### Table of minimum direct gap and mean nearest-neighbour distance for single layers

We calculated the minimum direct gap and mean nearest-neighbour distance of 8 single layers with PBEsol, using GPAW, and collected the results in the table below.

| crystal | minimum direct gap (eV) | mean nearest-neighbour distance (Å) |
|---|---|---|
| HgSnSe2 | 0.40 | 2.6704 |
| Ga2In2Te5Se | 0.35 | 2.6528 |
| GeSb2S4 | 0.41 | 2.6315 |
| AgBiPCl | 0.84 | 2.6189 |
| Mo3TeSe5 | 1.50 | 2.5343 |
| Mo2TeSe2S | 1.41 | 2.4843 |
| ScNbBr2N2 | 0.77 | 2.2468 |
| BaSn3O4 | 1.86 | 2.1862 |

Looking at the mean nearest-neighbour distance, HgSnSe2 comes out on top with 2.6704 Å, and BaSn3O4 comes last with 2.1862 Å. Crystals with a larger minimum direct gap tend to have a smaller mean nearest-neighbour distance, though not in every case. The trend does not hold for Mo3TeSe5 and ScNbBr2N2. The minimum direct gap is 1.50 eV for Mo3TeSe5 and 0.77 eV for ScNbBr2N2, while the mean nearest-neighbour distance is 2.5343 Å for Mo3TeSe5, which is larger than the 2.2468 Å of ScNbBr2N2.